## Calculated maximum atomic spin moment and substitution energy for point defects in crystals that contain arsenic

This page collects 6 point defects in crystals that contain arsenic together with their maximum atomic spin moment and substitution energy, which we calculated with PBE using VASP 6.6.1.

| crystal | crystal structure | defect | max. spin moment of an atom (μB) | substitution energy (eV) |
|---|---|---|---|---|
| BAs | – | Ge-doped, sheet, cell of 32 atoms | 0.1 | 0.74 |
| MgVAs2 | P6_3/mmc | Ag-doped, cell of 32 atoms | 0.9 | 1.68 |
| Cd2As2O7 | C2/m | N-doped, cell of 33 atoms | 0.5 | 4.38 |
| CrNiAs | P-62m | Zn-doped, cell of 27 atoms | 3.1 | 1.14 |
| AlTlAsP | R3m | Ti-doped, cell of 32 atoms | 0.6 | -1.15 |
| Li2Fe2AsP | P4mm | O-doped, cell of 24 atoms | 1.0 | 0.06 |

The maximum atomic spin moment does not follow the substitution energy in any recognisable pattern across this set. N-doped Cd2As2O7 shows the highest substitution energy in this set, 4.38 eV, and Ti-doped AlTlAsP the lowest, -1.15 eV.